The table below lists the surface energy and mean nearest-neighbour distance of 7 films with (11-20) faces, calculated with MACE-MPA-0 in MACE.

```
crystal           crystal structure    film  surface energy (J/m²)  mean nearest-neighbour distance (Å)
HfAl2CdO6(11-20)              P-3m1   5.1 Å                   0.78                                1.870
HfB2(11-20)                  P6/mmm   7.8 Å                   3.01                                1.979
Ca2N(11-20)                    R-3m   9.0 Å                   0.82                                2.273
TaP(11-20)                  WC type  13.1 Å                   2.01                                2.507
Ga2SbAs(11-20)                 P3m1  10.6 Å                   0.40                                2.519
NaSbTeSe(11-20)                 R3m   4.2 Å                   0.17                                2.714
Pb2SeS(11-20)                  R-3m   4.3 Å                   0.16                                2.756
```

Of all entries, Pb2SeS(11-20) had the largest mean nearest-neighbour distance (2.756 Å) and HfAl2CdO6(11-20) the smallest (1.870 Å). As a rule, where the mean nearest-neighbour distance was larger, the surface energy was lower. TaP(11-20) and HfAl2CdO6(11-20) went against this trend. TaP(11-20) had the larger mean nearest-neighbour distance of the two (2.507 Å against 1.870 Å), yet its surface energy was higher: 2.01 J/m² against 0.78 J/m². TaP(11-20) and Ga2SbAs(11-20) had nearly the same mean nearest-neighbour distance (2.507 Å and 2.519 Å) but clearly different surface energy: 2.01 J/m² against 0.40 J/m².